**Minimum direct gaps for a set of crystals of space group Pnma that contain oxygen**

Given below are minimum direct gaps of 8 crystals of space group Pnma that contain oxygen, as calculated with HSE06 using the unnamed code. Relaxation of the structures was done earlier, with PBEsol, a different method. The mean atomic mass is given by the chemical formula alone and was not calculated.

| crystal | mean atomic mass (u) | minimum direct gap (eV) |
|---|---|---|
| ScBiO3 | 60 | 3.965 |
| In2O3 | 56 | 1.730 |
| GaInO3 | 47 | 3.410 |
| LaScO3 | 46 | 5.894 |
| LaBO3 | 40 | 6.821 |
| TiO2 | 27 | 4.990 |
| ScAlO3 | 24 | 5.175 |
| MgSiO3 | 20 | 7.895 |

The largest minimum direct gap is found for MgSiO3 (7.895 eV), the smallest for In2O3 (1.730 eV). Where the mean atomic mass is higher, the minimum direct gap is usually smaller. Compare LaScO3 (mean atomic mass 46 u, minimum direct gap 5.894 eV) with TiO2 (mean atomic mass 27 u, minimum direct gap 4.990 eV). LaScO3 has the higher mean atomic mass, yet the larger minimum direct gap.